For 7 films with (100) faces, the table lists the minimum direct gap and electron affinity as computed with LDA. I ran all calculations in SIESTA 5.4.2. Before these calculations, I relaxed the crystal structures with a different method, PBE.

| crystal | crystal structure | film | minimum direct gap (eV) | electron affinity (eV) |
|---|---|---|---|---|
| YClO(100) | P4/nmm | 7.8 Å | 4.7 | 1.70 |
| Al2GaAs3(100) | Imm2 | 8.1 Å | 1.4 | 4.19 |
| MgGeN2(100) | Pna2_1 | 11.1 Å | 1.3 | 3.70 |
| Si5Ge(100) | Imm2 | 7.8 Å, H-capped | 1.1 | 3.68 |
| Al2Ga3Sb2As3(100) | I-4m2 | 4.2 Å | 1.1 | 4.06 |
| SiGe5(100) | I-4m2 | 8.1 Å, H-capped | 1.0 | 3.57 |
| HfWO4(100) | Pmn2_1 | 6.1 Å | 0.3 | 3.64 |

I find no clear relation between the electron affinity and the minimum direct gap in this set. In terms of minimum direct gap, YClO(100) (4.7 eV) and HfWO4(100) (0.3 eV) mark the two ends of the set.